Status of the band gaps calculations for crystals of three elements

The table below lists the band gaps I have calculated so far for 10 crystals of three elements, using PBE in PySCF 2.15.1. The crystal structures used here had already been relaxed with LDA before I ran these calculations. Mean atomic masses follow from the formulas alone. They are not output of the calculations.

```
crystal   structure  band gap (eV)  mean atomic mass (u)
Ta3NbPt2     Pmc2_1            0.0                 171.0
ZnHgPd6       P-6m2            0.0                 113.1
InBi3N4       Pm-3m            0.0                  99.7
NbPt2Si3     Pmc2_1            0.0                  94.6
Cs2GeCl6      Fm-3m            2.0                  61.2
BaTiO3         P4mm            1.8                  46.6
SiGe2C          R3m            0.0                  46.3
Sc2InN3        P3m1            1.9                  41.1
Sc3InN4       Pm-3m            0.3                  38.2
TiSi5N8         I-4            2.8                  21.5
```

As far as I can see, the band gap tends to run against the mean atomic mass: where the mean atomic mass is higher, the band gap is usually smaller. I note an exception in Cs2GeCl6 compared with Sc3InN4: its mean atomic mass is higher (61.2 u versus 38.2 u), while its band gap is larger (2.0 eV versus 0.3 eV). Although BaTiO3 (46.6 u) and SiGe2C (46.3 u) are nearly equal in mean atomic mass, they differ clearly in band gap, with 1.8 eV and 0.0 eV respectively.